Crystals that contain oxygen: maximum atomic spin moment, degree of spin polarisation near the Fermi level and density of states near the Fermi level

The table below covers 8 crystals that contain oxygen. The maximum atomic spin moment, degree of spin polarisation near the Fermi level and density of states near the Fermi level in it were calculated with r2SCAN, using VASP. We took the structures as relaxed with PBEsol and then ran the calculations on them. The mean atomic mass is set by the formula alone, and the calculations don't enter into it.

<table>
<tr><th>crystal</th><th>structure</th><th>max. spin moment of an atom (μB)</th><th>mean atomic mass (u)</th><th>degree of spin polarisation (%)</th><th>DOS within 0.2 eV of the Fermi level (states/eV per atom)</th></tr>
<tr><td>LaSc2TiO6</td><td>P-3m1</td><td>0.96</td><td>37</td><td>99</td><td>0.408</td></tr>
<tr><td>La2ScFeO6</td><td>P4/mmm</td><td>3.71</td><td>47</td><td>17</td><td>0.175</td></tr>
<tr><td>CdCoO2</td><td>P-4m2</td><td>2.65</td><td>51</td><td>81</td><td>0.166</td></tr>
<tr><td>Ti3InO6</td><td>R3</td><td>0.96</td><td>35</td><td>100</td><td>0.399</td></tr>
<tr><td>HfRuSn2O6</td><td>Fm-3m</td><td>1.41</td><td>61</td><td>100</td><td>0.268</td></tr>
<tr><td>LiNiO2</td><td>R-3m</td><td>0.94</td><td>24</td><td>100</td><td>0.518</td></tr>
<tr><td>MnFePb2O6</td><td>P4/mmm</td><td>3.38</td><td>62</td><td>77</td><td>0.252</td></tr>
<tr><td>VCuTeO</td><td>P4/nmm</td><td>2.06</td><td>65</td><td>64</td><td>0.347</td></tr>
</table>

The density of states near the Fermi level spans from 0.166 states/eV per atom for CdCoO2 up to 0.518 states/eV per atom for LiNiO2. There's a tendency here in the other direction. Where the density of states near the Fermi level is higher, the maximum atomic spin moment is usually smaller. If you compare La2ScFeO6 with CdCoO2, it goes against the trend. La2ScFeO6 has the higher density of states near the Fermi level (0.175 states/eV per atom against 0.166 states/eV per atom), and still its maximum atomic spin moment (3.71 μB) is larger than that of CdCoO2 (2.65 μB).